Using UPET 0.3.1 with PET-OMAD-S, we computed the formation energy, density and volume per atom for a set of 8 crystals that contain sulfur, listed in the table that follows. Unlike the other columns, the mean atomic mass is taken straight from the formula. Keep in mind that these calculations say nothing about whether every crystal here can be made. Some are known only on paper.

| crystal | structure | formation energy (eV/atom) | density (g/cm³) | mean atomic mass (u) | volume per atom (Å³) |
|---|---|---|---|---|---|
| TaNbPb2S4 | P-3m1 | −0.9678 | 7.958 | 102 | 21.3 |
| Mg6Te3SeS2 | P-62m | −1.0503 | 4.213 | 56 | 22.1 |
| Mg4Te2SeS | Imm2 | −1.0373 | 4.286 | 58 | 22.4 |
| Ge3TeSeS | Cm | −0.1937 | 5.576 | 76 | 22.7 |
| MgHgS2 | Cm | −0.8014 | 5.030 | 72 | 23.9 |
| Cd3Se2S | Imm2 | −0.5853 | 5.414 | 88 | 27.0 |
| ZnCd3TeSe2S | Cm | −0.5350 | 5.513 | 90 | 27.1 |
| SnPbTeS | Pmm2 | −0.3549 | 6.906 | 121 | 29.2 |

Ge3TeSeS stands out with the highest formation energy in the table (−0.1937 eV/atom), and Mg6Te3SeS2 has the lowest formation energy (−1.0503 eV/atom). As a rule, though not without exceptions, a crystal with a larger volume per atom in this table also has a higher formation energy. Compare Cd3Se2S with Ge3TeSeS: the volume per atom is larger for Cd3Se2S (27.0 Å³ against 22.7 Å³), while the formation energy is lower (−0.5853 eV/atom against −0.1937 eV/atom). The mean formation energy is −0.9630 eV/atom among the 3 crystals that contain magnesium and −0.5273 eV/atom among the rest.